This entry covers 7 tantalum vacancies in crystals that contain oxygen. Their maximum gap near the Fermi level, maximum shift of a host atom and outward shift of the neighbours come from PBEsol calculations run in Quantum ESPRESSO.

| crystal | crystal structure | defect | max. gap near the Fermi level (eV) | max. shift of a host atom (Å) | mean outward shift of neighbours (Å) |
|---|---|---|---|---|---|
| Ta3NbO10 | Amm2 | Ta vacancy (site 2 of 3), cell of 27 atoms | 1.1 | 0.866 | -0.145 |
| ScTaO4 | Pc | Ta vacancy, cell of 23 atoms | 2.5 | 1.030 | -0.034 |
| TaNbO5 | Pmc2_1 | Ta vacancy, cell of 27 atoms | 1.9 | 0.545 | 0.098 |
| KTaO3 | cubic perovskite | Ta vacancy, cell of 34 atoms | 2.7 | 0.176 | 0.122 |
| YTaO4 | P2/c | Ta vacancy, cell of 23 atoms | 2.8 | 0.735 | 0.249 |
| LiTaO3 | R3c | Ta vacancy, cell of 39 atoms | 2.4 | 0.713 | 0.260 |
| YScTa2O8 | P2 | Ta vacancy (site 1 of 2), cell of 23 atoms | 2.9 | 0.860 | 0.287 |

- Of all the crystals listed, the Ta vacancy in YScTa2O8 comes out with the largest outward shift of the neighbours (0.287 Å), while the Ta vacancy in Ta3NbO10 has the smallest (-0.145 Å).
- In general, where the maximum gap near the Fermi level is larger, the outward shift of the neighbours is larger too, with some exceptions.
- It does not hold for the Ta vacancy in KTaO3 and the Ta vacancy in LiTaO3. Here the crystal with the larger maximum gap near the Fermi level, the Ta vacancy in KTaO3 (2.7 eV against 2.4 eV), is also the one whose outward shift of the neighbours is smaller (0.122 Å against 0.260 Å).